### Point defects in crystals that contain niobium and their density of states near the Fermi level and distance to the site's neighbours

The table we put together listed the density of states near the Fermi level and distance to the site's neighbours of 6 point defects in crystals that contain niobium, all calculated with GFN1-xTB in tblite 0.8.0.

```
crystal,crystal structure,defect,DOS within 0.4 eV of the Fermi level (states/eV per atom),mean distance to neighbours (Å)
NbWMo2Se8,P3m1,16.7% Al,0.50,2.539
NbMoSe4,–,"25% Ga, sheet",0.58,2.595
NbWS4,–,"12.5% P, sheet",0.72,2.444
Nb3S4,P6_3/m,"Cl-doped, cell of 28 atoms",0.72,2.746
NbMoS4,–,"25% Al, sheet",0.87,2.436
NbSe2,–,"7.14% P, sheet",0.95,2.394
```

The largest distance to the site's neighbours in the table belonged to Cl-doped Nb3S4 (2.746 Å), and the smallest distance to the site's neighbours belonged to NbSe2 with 7.14% P (2.394 Å). On the whole, density of states near the Fermi level and distance to the site's neighbours pulled in opposite directions here. Where the density of states near the Fermi level was higher, the distance to the site's neighbours was mostly smaller. An exception we marked was Cl-doped Nb3S4. Its density of states near the Fermi level of 0.72 states/eV per atom was higher than the 0.50 states/eV per atom of NbWMo2Se8 with 16.7% Al, but its distance to the site's neighbours of 2.746 Å came out larger than the 2.539 Å of NbWMo2Se8 with 16.7% Al.